The table lists density of states near the Fermi level and volume per atom for 13 crystals of three elements, calculated with r2SCAN in VASP 6.6.1. Unlike the other values, the mean atomic mass follows directly from the formula.

| crystal | structure | DOS within 0.2 eV of the Fermi level (states/eV per atom) | mean atomic mass (u) | volume per atom (Å³) |
|---|---|---|---|---|
| Ni3Pb2Se2 | R-3m | 0.49 | 106.9 | 18.78 |
| LuAlAu | half-Heusler | 1.08 | 133.0 | 22.62 |
| Pd2SiGe | Pmn2_1 | 0.24 | 78.4 | 15.46 |
| HfTi3N4 | Cmmm | 0.41 | 47.3 | 10.08 |
| YRu2P2 | I4/mmm | 0.34 | 70.6 | 15.56 |
| In4NiPd | P4/mmm | 0.43 | 104.1 | 20.74 |
| ReWO6 | P4/mmm | 0.16 | 58.3 | 13.57 |
| Ta3AlC | Pm-3m | 1.27 | 116.4 | 15.59 |
| Hg2TeS | Fmmm | 0.46 | 140.2 | 26.47 |
| Ga2PbH2 | P-3m1 | 0.15 | 69.7 | 15.75 |
| Ca2GeSn | Amm2 | 0.42 | 67.9 | 27.58 |
| Ta2CrC3 | P-3m1 | 0.24 | 75.0 | 10.53 |
| HfPt3Si4 | Pm | 0.44 | 109.5 | 16.04 |

Of all entries, Ta3AlC has the highest density of states near the Fermi level, 1.27 states/eV per atom, and Ga2PbH2 the lowest, 0.15 states/eV per atom. A higher mean atomic mass mostly goes with a higher density of states near the Fermi level. Compare Pd2SiGe with Ca2GeSn: the mean atomic mass of Pd2SiGe is higher at 78.4 u (against 67.9 u), but its density of states near the Fermi level of 0.24 states/eV per atom is lower than the 0.42 states/eV per atom of Ca2GeSn. A further exception involves Ga2PbH2 and HfTi3N4. Of the two, Ga2PbH2 has the higher mean atomic mass (69.7 u versus 47.3 u) and yet the lower density of states near the Fermi level (0.15 states/eV per atom versus 0.41 states/eV per atom).